### Mean nearest-neighbour distance and formation energy of crystals that contain gallium

Here are 9 crystals that contain gallium, with their mean nearest-neighbour distance and formation energy as calculated with PET-OMat-S using UPET.

```
crystal	structure	mean nearest-neighbour distance (Å)	formation energy (eV/atom)
GaB4P5	Cm	2.01	-0.2985
AlGa5P2N4	Cm	2.03	-0.4057
TiMnGa2	Cmmm	2.70	-0.3066
GaIn6As6N	R3m	2.55	-0.0491
CaGaSiH	P3m1	2.09	-0.3796
ZrGa2	Cmmm	2.79	-0.5670
Ga3CoN	R3m	1.96	0.1923
GaAgTe2	P-42_1m	2.83	-0.0920
Ga3As2P	Cm	2.43	-0.3549
```

Knowing the formation energy of a crystal here says little about its mean nearest-neighbour distance. For formation energy, the 3 crystals that contain nitrogen average -0.0875 eV/atom, against -0.3331 eV/atom for the others. Ga3CoN tops the list for formation energy with 0.1923 eV/atom, while ZrGa2 comes last with -0.5670 eV/atom.